# Net spin moment per atom and density of states near the Fermi level of crystals that contain potassium

We calculate the net spin moment per atom and density of states near the Fermi level of 7 crystals that contain potassium with r2SCAN, using the unnamed code, and collect the results in the table below.

```
crystal                   net moment per atom (μB)  DOS within 0.2 eV of the Fermi level (states/eV per atom)
KPrH2 (P-3m1)                                 0.84                                                      1.119
KErH2 (P-3m1)                                 0.76                                                      0.660
KCoF3 (cubic perovskite)                      0.60                                                      0.934
KTi2FeO6 (P4/mmm)                             0.50                                                      0.104
KLaCr2O6 (P4/mmm)                             0.40                                                      0.360
K2OsBr6 (Fm-3m)                               0.22                                                      0.566
K2IrMoO6 (P4/mmm)                             0.10                                                      0.236
```

For density of states near the Fermi level, the values run between 0.104 states/eV per atom for KTi2FeO6 and 1.119 states/eV per atom for KPrH2. In most cases, a higher density of states near the Fermi level goes together with a larger net spin moment per atom. One departure is seen for K2OsBr6, whose density of states near the Fermi level of 0.566 states/eV per atom is higher than the 0.104 states/eV per atom of KTi2FeO6, while its net spin moment per atom of 0.22 μB is smaller than the 0.50 μB of KTi2FeO6. On average, the density of states near the Fermi level comes to 0.233 states/eV per atom for the 3 crystals that contain oxygen and to 0.820 states/eV per atom for the rest.